Formation energy, bulk modulus and Young's modulus in crystals of space group Pm that contain nitrogen

The table below lists the formation energy, bulk modulus and Young's modulus of 10 crystals of space group Pm that contain nitrogen, all of which I calculated with PET-OMAD-S in UPET 0.3.1.

```
crystal       formation energy (eV/atom)  bulk modulus (GPa)  Young's modulus (GPa)
Ta2VCN2                           -0.862                 278                 385.50
ZrHf3CN3                          -1.650                 227                 357.75
ScAlGa2N4                         -1.069                 172                 202.25
ZnAl2SnN4                         -0.718                 168                 215.64
ZnIn2SnN4                         -0.012                 133                 145.08
Hf2GeN4                           -1.070                 133                  80.68
Zr3Si2GeN8                        -0.996                 104                  94.66
Al2Ga2P3N                         -0.411                  92                 123.97
Al2In3AsP2N2                      -0.216                  88                  96.49
GaIn3SbN3                          0.157                  66                  71.98
```

I find the highest formation energy for GaIn3SbN3 and the lowest for ZrHf3CN3, at 0.157 eV/atom and -1.650 eV/atom respectively. On the whole, the bulk modulus is lower where the formation energy is higher. The bulk modulus of Ta2VCN2 is higher than that of Hf2GeN4 (278 GPa against 133 GPa), even though Ta2VCN2 has the higher formation energy (-0.862 eV/atom against -1.070 eV/atom). Averaged over the 3 crystals that contain indium, the formation energy comes to -0.024 eV/atom, against -0.968 eV/atom for the rest.